**Density, volume per atom and density of states near the Fermi level for crystals of three elements**

This table holds density, volume per atom and density of states near the Fermi level of 16 crystals of three elements. None of it is measured. I calculated everything with HSE03 in the unnamed plane-wave code. The mean atomic mass column comes straight from the formula.

```
crystal            density (g/cm³)  volume per atom (Å³)  mean atomic mass (u)  DOS within 0.2 eV of the Fermi level (states/eV per atom)
ZrTi3C4 (Cmmm)               5.461                  10.8                    35                                                       0.10
ZrTa3C4 (Cmmm)              12.403                  11.4                    85                                                       0.26
ZrNb3C4 (Cmmm)               7.575                  11.5                    52                                                       0.30
Al3CoNi2 (P-3m1)             6.148                  11.6                    43                                                       0.53
CoPd5C2 (C2)                10.293                  12.4                    77                                                       0.37
MnAlNi2 (Heusler)            6.613                  12.5                    50                                                       0.26
NiPd5C2 (C2)                10.177                  12.5                    77                                                       0.32
ZrHf3C4 (Cmmm)              11.108                  12.6                    84                                                       0.10
Pd5PtC2 (C2)                11.873                  13.1                    94                                                       0.32
TiAl3Ni2 (P-3m1)             5.076                  13.4                    41                                                       0.42
Ti2AlC (P6_3/mmc)            4.077                  13.7                    34                                                       0.26
Mg2InN (R-3m)                4.301                  17.1                    44                                                       0.18
InCd2N (R-3m)                7.682                  19.1                    88                                                       0.27
CuAgSn (R-3m)                8.161                  19.7                    97                                                       0.24
InCuSn (R-3m)                7.523                  21.9                    99                                                       0.33
AlWSe4 (Cmmm)                6.508                  22.4                    88                                                       0.54
```

Averaged over the 5 crystals that contain aluminium, the density of states near the Fermi level is 0.40 states/eV per atom. For the others it is 0.25 states/eV per atom. The volume per atom does not track the density of states near the Fermi level here, as far as I can see.